Formation energy and volume per atom of crystals that contain lead

What follows are the calculated formation energy and volume per atom of 10 crystals that contain lead. The method was PBE, and the program was VASP 6.6.1.

\begin{tabular}{lrrr}
\hline
crystal & structure & formation energy (eV/atom) & volume per atom (Å³) \\
\hline
Au2PbSb2 & Cmcm & 0.156 & 32.07 \\
CdPbSe2 & R3m & -0.480 & 34.86 \\
KPbCl3 & cubic perovskite & -1.450 & 36.85 \\
Ti6GaPb & Pm-3 & -0.166 & 17.51 \\
HfPbO3 & Cmcm & -2.582 & 14.13 \\
BaZrSnPbO6 & P4mm & -2.335 & 14.72 \\
La2SiPbO6 & I4/m & -2.564 & 13.83 \\
HfSi2PbO8 & Pmmm & -2.073 & 11.03 \\
Sr2SnPbO6 & P4/mmm & -1.875 & 14.83 \\
NiSnPb & I4\_1/acd & -0.027 & 21.69 \\
\hline
\end{tabular}

In most cases, the crystals with the larger volume per atom also show the higher formation energy. KPbCl3 and NiSnPb break the pattern. The volume per atom of KPbCl3, 36.85 Å³, is larger than the 21.69 Å³ of NiSnPb. Even so, its formation energy is lower: −1.450 eV/atom against −0.027 eV/atom. A similar case involves HfPbO3 and HfSi2PbO8. Here HfPbO3 has the larger volume per atom of the two, 14.13 Å³ compared with 11.03 Å³. But its formation energy, −2.582 eV/atom, is lower than the −2.073 eV/atom found for HfSi2PbO8. The 5 crystals that contain oxygen have a mean formation energy of −2.286 eV/atom. The others average −0.393 eV/atom. Of all the crystals here, Au2PbSb2 has the highest formation energy, at 0.156 eV/atom. HfPbO3 has the lowest, at −2.582 eV/atom. A known trait of PBE is slightly too large volumes. The densities it gives are correspondingly a bit too low.